**Titanium vacancies compared by maximum shift of a host atom and outward shift of the neighbours**

For this exercise we calculated the maximum shift of a host atom and outward shift of the neighbours of 9 titanium vacancies with GFN1-xTB, using tblite 0.8.0, and collected the results in the table.

| crystal | crystal structure | defect | max. shift of a host atom (Å) | mean outward shift of neighbours (Å) |
|---|---|---|---|---|
| Ti4C3N | Pm-3m | Ti vacancy (next to 4 C and 2 N), cell of 31 atoms | 0.12 | 0.08 |
| Ti2VCN2 | P3m1 | Ti vacancy (next to 6 N), cell of 23 atoms | 0.11 | 0.09 |
| TiN | I4/mmm | Ti vacancy, −4.5% biaxial strain in the (001) plane, cell of 31 atoms | 0.14 | 0.07 |
| Ti4MoN5 | C2/m | Ti vacancy (site 1 of 2), cell of 29 atoms | 0.22 | 0.12 |
| Ti3AlO6 | R3 | Ti vacancy (site 3 of 3), cell of 39 atoms | 0.31 | 0.17 |
| Ti2CN | C2/m | Ti vacancy (next to 3 C and 3 N), cell of 31 atoms | 0.13 | 0.10 |
| Ti6CN5 | P2/m | Ti vacancy (site 3 of 4), cell of 23 atoms | 0.12 | 0.08 |
| HfTi3CN3 | R3m | Ti vacancy (site 1 of 3), +4.5% biaxial strain in the (0001) plane, cell of 31 atoms | 0.18 | 0.17 |
| HfTi5N6 | C2/m | Ti vacancy (site 2 of 3), cell of 23 atoms | 0.16 | 0.11 |

Crystals with a larger outward shift of the neighbours mostly have a larger maximum shift of a host atom as well, although this is a tendency rather than a strict rule. The Ti vacancy in Ti2VCN2 and the Ti vacancy in TiN go against this. The outward shift of the neighbours is larger for the Ti vacancy in Ti2VCN2 (0.09 Å) than for the Ti vacancy in TiN (0.07 Å), whereas the maximum shift of a host atom of the Ti vacancy in Ti2VCN2, 0.11 Å, is smaller than that of the Ti vacancy in TiN, 0.14 Å. Of the crystals in the table, the Ti vacancy in Ti3AlO6 has the largest maximum shift of a host atom, 0.31 Å, and the Ti vacancy in Ti2VCN2 has the smallest, 0.11 Å.